Calculated densities for 12 crystals that contain sulfur (MACE-MPA-0+D3(BJ), MACE). The mean atomic mass needs no calculation beyond the formula.

\begin{tabular}{lrrr}
\hline
crystal & structure & mean atomic mass (u) & density (g/cm³) \\
\hline
Hg7Te5S2 & Cm & 150.4 & 7.69 \\
HfSeS & P-3m1 & 96.5 & 7.06 \\
SnSO & P2\_13 & 55.6 & 5.97 \\
Mo2TeS3 & Imm2 & 69.3 & 5.91 \\
ZrHf2SnS8 & I-42m & 68.6 & 5.64 \\
TiPtS4 & P2/m & 61.9 & 5.46 \\
GaInTeS & R3m & 86.1 & 5.31 \\
Sn2SeS3 & P-3m1 & 68.8 & 4.98 \\
ZrHf4Ti3S16 & P-3m1 & 60.9 & 4.87 \\
ZrTi3S2O6 & C2/m & 32.9 & 4.26 \\
NaY2CuS4 & Cmcm & 49.1 & 3.90 \\
MgZn2S3 & P3m1 & 41.9 & 3.40 \\
\hline
\end{tabular}

The highest density in the table is that of Hg7Te5S2 (7.69 g/cm³), the lowest that of MgZn2S3 (3.40 g/cm³). In crystals whose mean atomic mass is higher, the density is mostly higher. Compare GaInTeS with SnSO: GaInTeS has the higher mean atomic mass (86.1 u against 55.6 u) but the lower density (5.31 g/cm³ against 5.97 g/cm³). Volume per atom: 26.9 Å³ for GaInTeS, 15.5 Å³ for SnSO. The extra room taken by each atom in GaInTeS outweighs their greater mass, which makes it the less dense crystal. The 3 crystals that contain tellurium have a mean density of 6.30 g/cm³, the others one of 5.06 g/cm³.